For 7 crystals that contain fluorine, we calculated the Debye temperature, elastic constant C11, shear modulus and minimum direct gap with r2SCAN+rVV10, using VASP. The results are collected in the table that follows.

```
crystal                   elastic Debye temperature (K)  C11 (GPa)  shear modulus (GPa)  minimum direct gap (eV)
HgF2 (fluorite)                                     209     161.98                20.90                     1.38
PbF2 (fluorite)                                     229     116.33                24.50                     5.03
KCdF3 (cubic perovskite)                            318     140.09                24.47                     5.62
CdF2 (fluorite)                                     338     194.38                35.92                     4.18
SrF2 (fluorite)                                     378     130.55                35.65                     7.59
NaF (rock salt)                                     555     145.26                43.34                     7.41
KMgF3 (cubic perovskite)                            589     161.66                55.12                     8.69
```

The largest minimum direct gap belongs to KMgF3 (8.69 eV), while HgF2 has the smallest (1.38 eV). Crystals with a higher Debye temperature tend to have a larger minimum direct gap as well. Compare CdF2 and PbF2: the Debye temperature is higher for CdF2 (338 K, against 229 K), while the minimum direct gap is smaller (4.18 eV, against 5.03 eV). The 4 crystals that have the fluorite structure have a mean minimum direct gap of 4.54 eV, while the rest average 7.24 eV.